## Change in volume per atom and distance to the site's neighbours for a set of point defects in crystals that contain silicon

This table contains calculated values of change in volume per atom and distance to the site's neighbours for 9 point defects in crystals that contain silicon. All calculations were done in VASP 6.6.1 using r2SCAN.

```
crystal	crystal structure	defect	change in volume (%)	mean distance to neighbours (Å)
Ti3PdSi4	Pm	6.25% Bi	4.315	2.854
Si7C	Pmm2	In-doped, cell of 32 atoms	5.290	2.539
SiGe	Iba2	25% As	3.065	2.495
Si7Ge9	P3m1	As-doped, cell of 48 atoms	0.197	2.456
SiB3	Imma	Ge-doped, cell of 32 atoms	3.360	2.107
MgSiN2	I-42d	Ga-doped, cell of 40 atoms	-0.327	2.013
Mg2SiO4	Cmc2_1	Ga-doped, cell of 42 atoms	2.059	1.976
Si5C3	P-43m	B-doped, cell of 32 atoms	-3.510	1.921
Si4GeSn2C5	Cm	25% B	-6.427	1.791
```

The change in volume per atom and the distance to the site's neighbours tend to increase together: crystals with a larger change in volume per atom mostly have a larger distance to the site's neighbours. One exception is In-doped Si7C. Its change in volume per atom is larger than that of Ti3PdSi4 with 6.25% Bi (5.290 % against 4.315 %), but its distance to the site's neighbours, 2.539 Å, is smaller than that of Ti3PdSi4 with 6.25% Bi, 2.854 Å.

Averaged over the 3 crystals that contain carbon, the change in volume per atom is -1.549 %, compared with 2.111 % for the remaining crystals. The change in volume per atom is largest for In-doped Si7C (5.290 %) and smallest for Si4GeSn2C5 with 25% B (-6.427 %).